## Crystals of four elements, shear modulus, density and maximum zone-centre phonon frequency without LO shift

I ran SevenNet-0 calculations in SevenNet for 11 crystals of four elements, and the table collects their shear modulus, density and maximum zone-centre phonon frequency without LO shift.

```
crystal      structure  shear modulus (GPa)  density (g/cm³)  max. phonon at Γ, no LO shift (cm⁻¹)
ZrTa5Si3C3          Cm                   68             10.7                                 629.7
Al4CoNiPt2          Pm                   29              9.2                                 339.0
TaNb5C3N3           Cm                  113              8.9                                 593.3
Zn2Hg2Te3Se       Pmm2                   12              6.5                                 160.2
EuZrS2F2          P4mm                   46              5.9                                 348.0
ScGaCu2O4        P-3m1                   38              5.2                                 702.2
TiTaNbAl9         Fmm2                   26              4.9                                 329.8
SiSn2CO8          Cmmm                   36              4.8                                2297.5
CaIn2SbP        P6_3mc                   14              4.8                                 204.5
Li3ZnCo2O6        C2/m                   31              4.8                                 443.7
ScAlCu2O4         P2/m                   53              4.7                                 683.3
```

Where the shear modulus is higher, the maximum zone-centre phonon frequency without LO shift is usually higher too. One case against the trend: for TaNb5C3N3 the shear modulus is 113 GPa and the maximum zone-centre phonon frequency without LO shift is 593.3 cm⁻¹, for SiSn2CO8 the shear modulus is 36 GPa and the maximum zone-centre phonon frequency without LO shift is 2297.5 cm⁻¹. The higher shear modulus here comes with the lower maximum zone-centre phonon frequency without LO shift. ZrTa5Si3C3 and ScGaCu2O4 likewise do not fit. Of the two, ZrTa5Si3C3 has the higher shear modulus, 68 GPa as opposed to 38 GPa, yet I get a maximum zone-centre phonon frequency without LO shift of 629.7 cm⁻¹ for ZrTa5Si3C3, which is lower than the 702.2 cm⁻¹ of ScGaCu2O4. Of all entries, SiSn2CO8 has the highest maximum zone-centre phonon frequency without LO shift, at 2297.5 cm⁻¹, and Zn2Hg2Te3Se has the lowest, at 160.2 cm⁻¹. The 3 crystals that contain carbon have a mean maximum zone-centre phonon frequency without LO shift of 1173.5 cm⁻¹. The others average 401.3 cm⁻¹.